## Formation energy and lattice parameter a of crystals of space group Fm-3m that contain nitrogen, computed values

The formation energy and lattice parameter a of the 12 crystals of space group Fm-3m that contain nitrogen in the following table are calculated values, obtained with r2SCAN as implemented in the unnamed plane-wave code. The calculations do not establish that each of these crystals can be made, and some of them have so far existed only on paper.

| crystal | formation energy (eV/atom) | a (Å) |
|---|---|---|
| In2Co6CN | 0.014 | 7.664 |
| Y2Sc6CN | −0.367 | 9.376 |
| Lu2Sc6CN | −0.401 | 9.316 |
| Mg2Sc6N | −0.502 | 9.136 |
| Sc6Cr2CN | −0.551 | 9.021 |
| Y6Al2N | −0.650 | 9.604 |
| Ca6AuSiN2 | −0.820 | 9.595 |
| Ca6SiSnN2 | −0.845 | 9.671 |
| Ca6SiBiN2 | −0.976 | 9.665 |
| Ca6PbBiN2 | −1.064 | 9.783 |
| Ca6SnBiN2 | −1.077 | 9.765 |
| Ca6BiSbN2 | −1.257 | 9.732 |

The formation energy ranges from −1.257 eV/atom for Ca6BiSbN2 up to 0.014 eV/atom for In2Co6CN. There is a general tendency for the lattice parameter a to be smaller in crystals whose formation energy is higher. The tendency does not hold for every pair. Y2Sc6CN has the higher formation energy (−0.367 eV/atom against −0.551 eV/atom for Sc6Cr2CN), yet its lattice parameter a of 9.376 Å is larger than that of Sc6Cr2CN, at 9.021 Å. A mean formation energy of −1.006 eV/atom is found for the 6 crystals that contain calcium, against −0.410 eV/atom for all other entries.